The table lists lattice parameter a, formation energy and net spin moment per atom for 6 crystals of space group P-62m that contain germanium. All values were calculated with PBE in VASP.

| crystal | a (Å) | formation energy (eV/atom) | net moment per atom (μB) |
|---|---|---|---|
| Ti3Co3SiGe2 | 6.167 | -0.67 | 0.08 |
| Zr3Mn3SiGe2 | 6.704 | -0.63 | 0.81 |
| TiCoGe | 6.176 | -0.59 | 0.08 |
| Nb3Co3Si2Ge | 6.247 | -0.54 | 0.00 |
| Ta3V3Mn4Ge6 | 7.320 | -0.21 | 0.57 |
| Mn10Si3Ge3 | 7.018 | -0.19 | 1.56 |

Where the formation energy is higher, the lattice parameter a is usually larger as well. Against this trend, the lattice parameter a of TiCoGe (6.176 Å) is smaller than that of Zr3Mn3SiGe2 (6.704 Å), even though the formation energy of TiCoGe (-0.59 eV/atom) is higher than that of Zr3Mn3SiGe2 (-0.63 eV/atom). The 3 crystals that contain manganese have a mean lattice parameter a of 7.014 Å, the others a mean of 6.197 Å.